### The c-axis lattice thermal conductivity at 300 K and mean nearest-neighbour distance of crystals that contain sulfur

The 9 crystals that contain sulfur in the table below were calculated with PBEsol in the unnamed plane-wave code, and for each we give the c-axis lattice thermal conductivity at 300 K and mean nearest-neighbour distance.

| crystal | c-axis lattice thermal conductivity at 300 K (W/(m K)) | mean nearest-neighbour distance (Å) |
|---|---|---|
| ZnS (wurtzite) | 41.6 | 2.3190 |
| Zn2InCuS4 (I-42m) | 15.9 | 2.3128 |
| Cu2ZnSnS4 (P-42m) | 12.6 | 2.2993 |
| Cu2ZnSnS4 (I-4) | 12.5 | 2.3005 |
| Mg2Zn3SeS4 (I-4m2) | 6.7 | 2.3763 |
| Mg2ZnCdS4 (P3m1) | 4.9 | 2.4093 |
| Cd2TeS (R3m) | 4.4 | 2.5953 |
| BaS3 (P-42_1m) | 1.9 | 2.3566 |
| MgHg4S5 (I-4m2) | 1.0 | 2.5151 |

On the whole, the mean nearest-neighbour distance falls as the c-axis lattice thermal conductivity at 300 K rises. Compare ZnS and Cu2ZnSnS4 (P-42m). ZnS has the higher c-axis lattice thermal conductivity at 300 K, 41.6 W/(m K) against 12.6 W/(m K), yet the mean nearest-neighbour distance of ZnS, at 2.3190 Å, is larger than the 2.2993 Å of Cu2ZnSnS4 (P-42m). Looking at the c-axis lattice thermal conductivity at 300 K, the largest value belongs to ZnS (41.6 W/(m K)) and the smallest to MgHg4S5 (1.0 W/(m K)).